Below are formation energy and elastic constant C11 for 14 crystals that contain gallium, as obtained from calculations with SevenNet-l3i5+D3(BJ) in SevenNet 0.13.0.

```
crystal,formation energy (eV/atom),C11 (GPa)
GaInS2 (P6_3mc),-0.634,80
ScAl2GaN4 (P4mm),-1.204,440
Ga2InN3 (P6_3mc),-0.351,258
Ga2AsP (P-4m2),-0.362,125
ScGa2InO6 (P-3m1),-2.284,268
MgScGaO4 (R3m),-2.764,240
Ga2InSb3 (P6_3mc),-0.052,57
Al2Ga6TeSe7 (P3m1),-0.544,72
AlGaIn2O6 (P-6m2),-2.073,267
Ga3InSe4 (P3m1),-0.524,73
Ga3In4As7 (R3m),-0.211,93
GaInSb2 (P3m1),-0.047,59
ScGa2InO6 (R3),-2.243,303
AlGaIn2S6 (R3),-0.760,138
```

Elastic constant C11 and formation energy tend to move in opposite directions here. Crystals with a higher elastic constant C11 mostly show a lower formation energy. The tendency does not hold for ScAl2GaN4 compared with MgScGaO4. With elastic constant C11 values of 440 GPa and 240 GPa, their formation energies are -1.204 eV/atom and -2.764 eV/atom, so the formation energy of ScAl2GaN4 is higher. Ga2InN3 and GaInS2 also depart from the tendency. Ga2InN3 has the higher elastic constant C11, 258 GPa compared with 80 GPa, but its formation energy of -0.351 eV/atom is higher than the -0.634 eV/atom of GaInS2. Separating the 4 crystals that contain oxygen from the others gives mean formation energies of -2.341 eV/atom and -0.469 eV/atom, respectively.